Calculations with MACE-MPA-0+D3(BJ) in MACE gave the substitution energy and distance to the site's neighbours shown here. The table contains 12 bismuth-doped crystals that contain selenium.

| crystal | crystal structure | defect | substitution energy (eV) | mean distance to neighbours (Å) |
|---|---|---|---|---|
| HfSe2 | CdI2 type | Bi-doped, cell of 27 atoms | 2.280 | 3.0162 |
| Sb2As2Te3Se3 | R3m | Bi-doped, cell of 30 atoms | 1.112 | 3.0108 |
| Cd2TeSe | P3m1 | Bi-doped, cell of 32 atoms | 1.524 | 2.9913 |
| Sb2TeSe2 | R3m | Bi-doped, cell of 35 atoms | −0.361 | 2.9517 |
| GaInSe2 | P3m1 | Bi-doped, cell of 32 atoms | 1.650 | 2.8617 |
| WMo3Se2S6 | Pmm2 | Bi-doped, cell of 24 atoms | 1.690 | 2.8372 |
| Mo4Se3S5 | P3m1 | Bi-doped, cell of 36 atoms | 2.364 | 2.8306 |
| Ga2Se3 | I4_1md | Bi-doped, cell of 40 atoms | 1.670 | 2.7746 |
| HgSe | P3_221 | Bi-doped, cell of 24 atoms | 0.809 | 2.7739 |
| Zn2CdHgSe2S2 | Pm | Bi-doped, cell of 32 atoms | 0.548 | 2.7614 |
| Ga4TeSe2S | P3m1 | Bi-doped, cell of 32 atoms | 1.030 | 2.6951 |
| WMoSeS3 | P3m1 | Bi-doped, cell of 24 atoms | 5.321 | 2.6743 |

The largest value of the distance to the site's neighbours is 3.0162 Å, for Bi-doped HfSe2. The smallest is 2.6743 Å, for Bi-doped WMoSeS3. These data show no clear dependence of the distance to the site's neighbours on the substitution energy. For the 5 crystals that contain sulfur, the distance to the site's neighbours averages 2.7597 Å. For all others it averages 2.9115 Å.

The defects carry no charge. Atoms are exchanged with the pure elements in the energy calculation.